**Crystals of two elements: computed minimum direct gaps**

Using VASP with B3LYP, the minimum direct gaps were calculated for 12 crystals of two elements, and the table below gives the values. Prior to the calculations reported here, each structure was relaxed with PBEsol. As for the mean atomic mass, it follows from the formula rather than from the calculations.

```
crystal,structure,minimum direct gap (eV),mean atomic mass (u)
PbF2,P2_12_12_1,6.048,82
Sn3N4,Fd-3m,2.004,59
BaF2,fluorite,9.199,58
SrF2,fluorite,9.444,42
GaN,zinc blende,3.454,42
NaF,rock salt,8.689,21
HfO2,P3_121,6.329,70
SnO2,P4_2/mnm,3.074,50
Zr3N4,Fd-3m,2.203,47
NiF2,rutile,5.618,32
Ta2O5,Pbam,4.768,63
SiGe3,P3m1,1.236,61
```

The minimum direct gap spans from 1.236 eV for SiGe3 up to 9.444 eV for SrF2. Comparing mean atomic mass with minimum direct gap across the table reveals no clear pattern. Averaged over the 5 crystals that contain fluorine, the minimum direct gap is 7.800 eV. For the remaining crystals the mean is 3.295 eV. Close in mean atomic mass (59 u and 58 u), the crystals Sn3N4 and BaF2 are far apart in minimum direct gap, at 2.004 eV and 9.199 eV.